## Computed maximum shift of a host atom and outward shift of the neighbours of point defects in crystals that contain cadmium

This table gives computed maximum shift of a host atom and outward shift of the neighbours for 10 point defects in crystals that contain cadmium. The calculations used PBE as implemented in Quantum ESPRESSO.

```
crystal     crystal structure                                                       defect  max. shift of a host atom (Å)  mean outward shift of neighbours (Å)
ZnCdSe2                Pmc2_1                                 Cd vacancy, cell of 31 atoms                           0.21                                 -0.15
CdTe              zinc blende                                 Te vacancy, cell of 31 atoms                           0.91                                 -0.09
Zn2CdS3                  P3m1                    S vacancy (site 6 of 6), cell of 35 atoms                           0.81                                 -0.08
ZnCd2S3                Cmc2_1                   Cd vacancy (site 2 of 2), cell of 23 atoms                           0.13                                 -0.06
CdAu3              Cu3Au type                                 Au vacancy, cell of 31 atoms                           0.12                                 -0.06
ZnCdO2                   P3m1          O vacancy (next to 1 Cd and 3 Zn), cell of 35 atoms                           0.45                                  0.02
Zn2Cd3SeS4                R3m                    S vacancy (site 3 of 4), cell of 29 atoms                           0.75                                  0.10
ZnCdHgS3                 P3m1                   Zn vacancy (site 1 of 2), cell of 35 atoms                           0.26                                  0.14
HgCdTe2                   R3m  Hg-on-Te antisite (next to 1 Cd and 3 Hg), cell of 28 atoms                           0.45                                  0.14
MgZn3Cd2O6               C222            Cd-on-Zn antisite (site 2 of 2), cell of 24 atoms                           0.18                                  0.17
```

At 0.17 Å, the Cd-on-Zn antisite in MgZn3Cd2O6 shows the largest outward shift of the neighbours of the set. The Cd vacancy in ZnCdSe2 shows the smallest, with -0.15 Å. No systematic dependence of the maximum shift of a host atom on the outward shift of the neighbours appears in these data.